Crystals of space group Cm: calculated Young's modulus and longitudinal speed of sound

Listed below are the calculated Young's modulus and longitudinal speed of sound of 17 crystals of space group Cm. All values come from SevenNet-0 calculations carried out in SevenNet.

<table>
<tr><th>crystal</th><th>Young's modulus (GPa)</th><th>longitudinal speed of sound (km/s)</th></tr>
<tr><td>Al2Ga2SiO8</td><td>216.7</td><td>8.052</td></tr>
<tr><td>YScAlInN4</td><td>232.2</td><td>7.279</td></tr>
<tr><td>Mg3In2SiO8</td><td>144.0</td><td>6.711</td></tr>
<tr><td>HfTiN2</td><td>293.8</td><td>6.641</td></tr>
<tr><td>Hf2Ti3MoN6</td><td>233.6</td><td>6.438</td></tr>
<tr><td>Al6SbAs4P</td><td>78.0</td><td>5.503</td></tr>
<tr><td>CaMg2ZnCd2O6</td><td>74.6</td><td>5.440</td></tr>
<tr><td>AlGaIn2O6</td><td>96.9</td><td>5.222</td></tr>
<tr><td>AlIn3BP5</td><td>69.6</td><td>5.056</td></tr>
<tr><td>Si7Ge4Pb</td><td>63.6</td><td>4.761</td></tr>
<tr><td>LaScTa2O8</td><td>122.2</td><td>4.761</td></tr>
<tr><td>Gd3GaO6</td><td>83.2</td><td>3.980</td></tr>
<tr><td>Ga3InSb2P2</td><td>49.0</td><td>3.838</td></tr>
<tr><td>Ga3InSb2As2</td><td>46.0</td><td>3.553</td></tr>
<tr><td>Cs3Mg3BrCl8</td><td>22.9</td><td>3.127</td></tr>
<tr><td>Ag2HgSiTeSe2O</td><td>23.8</td><td>2.547</td></tr>
<tr><td>Au2HgSiTe3S</td><td>10.4</td><td>1.880</td></tr>
</table>

Crystals with a higher Young's modulus tend to have a higher longitudinal speed of sound as well. One exception concerns LaScTa2O8 and CaMg2ZnCd2O6. The Young's modulus is higher for LaScTa2O8 (122.2 GPa) than for CaMg2ZnCd2O6 (74.6 GPa), while the longitudinal speed of sound of LaScTa2O8, at 4.761 km/s, is lower than that of CaMg2ZnCd2O6, at 5.440 km/s. For the 3 crystals that contain nitrogen, the longitudinal speed of sound averages 6.786 km/s. The other crystals average 4.602 km/s.